The table lists the formation energy, density and lattice parameter a of 9 crystals of space group Pm-3 that contain nickel. All values were calculated with PBEsol in VASP 6.6.1.

\begin{tabular}{lrrr}
\hline
crystal & formation energy (eV/atom) & density (g/cm³) & a (Å) \\
\hline
V6FeNi & -0.196 & 7.2 & 4.600 \\
Ti6AlNi & -0.214 & 5.1 & 4.959 \\
Ta6ZnNi & 0.016 & 15.4 & 5.076 \\
V6NiGe & -0.241 & 7.2 & 4.662 \\
Ti6ZnNi & -0.170 & 5.7 & 4.926 \\
Zr6ZnNi & -0.103 & 7.2 & 5.373 \\
V6NiSn & -0.060 & 7.4 & 4.763 \\
Nb6ZnNi & -0.035 & 8.7 & 5.062 \\
V6NiSi & -0.313 & 6.6 & 4.632 \\
\hline
\end{tabular}

Among these crystals, Ta6ZnNi has the highest formation energy (0.016 eV/atom) and V6NiSi the lowest formation energy (-0.313 eV/atom). The formation energy mostly follows the density. A higher density usually comes with a higher formation energy. V6NiGe and Ti6ZnNi go against this. Although V6NiGe has the higher density of the two (7.2 g/cm³ and 5.7 g/cm³), its formation energy of -0.241 eV/atom is lower than the -0.170 eV/atom of Ti6ZnNi. Likewise, V6NiSi has a higher density than Ti6AlNi (6.6 g/cm³ against 5.1 g/cm³), while its formation energy is lower (-0.313 eV/atom against -0.214 eV/atom).